Density and mean nearest-neighbour distance for a set of crystals that contain aluminium

Below are the density and mean nearest-neighbour distance of 17 crystals that contain aluminium. The values come from EAM calculations done in LAMMPS, not from measurement. The mean atomic mass is listed for reference and follows from the formula, not from any calculation.

```
crystal       structure  mean atomic mass (u)  density (g/cm³)  mean nearest-neighbour distance (Å)
Ti5Al             P-62m                    44            4.250                               2.8947
MgAl2            I4/mmm                    26            2.397                               2.8882
TiAl2Ag            P3m1                    52            5.021                               2.8751
AlAu          CsCl type                   112           10.594                               2.8356
TiAl2          I4_1/amd                    34            3.395                               2.8330
TiTaAl2            P2/m                    71            6.704                               2.8036
AlCuAg4              Pm                    87            8.917                               2.7904
TiAl4Cu            Amm2                    37            3.766                               2.7839
Ti2TaAl11Ni2       P4mm                    43            4.472                               2.7763
Al12CuPt3         Im-3m                    61            6.598                               2.7700
Al4NiPt3          Im-3m                    94           10.756                               2.6613
Al5Ni2           I4/mmm                    36            4.450                               2.5600
TaAlCu             Amm2                    90            9.884                               2.5563
Al2CoNi          P4/mmm                    43            6.183                               2.4647
Al2CoNi          I4/mmm                    43            6.184                               2.4574
Al3CoNi2         P4/mmm                    43            6.197                               2.4527
AlNi2             P-3m1                    48            7.361                               2.3751
```

The mean atomic mass and the density broadly follow each other in this table: where one is higher, the other is mostly higher. An example that does not fit is TiAl2Ag, whose mean atomic mass (52 u) is higher than that of Al3CoNi2 (43 u), although its density (5.021 g/cm³) is lower than that of Al3CoNi2 (6.197 g/cm³). TiAl2Ag ends up less dense than Al3CoNi2 despite its heavier atoms. Each atom of TiAl2Ag occupies 17.339 Å³, against 11.489 Å³ for Al3CoNi2, and because density is mean atomic mass over volume per atom, that difference in volume decides the comparison. Ti5Al and Al2CoNi (P4/mmm) are another exception. Ti5Al has the higher mean atomic mass (44 u against 43 u), yet its density is lower than that of Al2CoNi (P4/mmm) (4.250 g/cm³ against 6.183 g/cm³). Although the atoms of Ti5Al are heavier than those of Al2CoNi (P4/mmm), each one occupies 17.345 Å³ compared with 11.521 Å³. Since density is mean atomic mass over volume per atom, this larger volume is what makes Ti5Al the less dense crystal. At the top of the range in density sits Al4NiPt3 with 10.756 g/cm³, and at the bottom MgAl2 with 2.397 g/cm³. For the 6 entries that contain titanium, the density averages 4.601 g/cm³. The remaining entries average 7.229 g/cm³.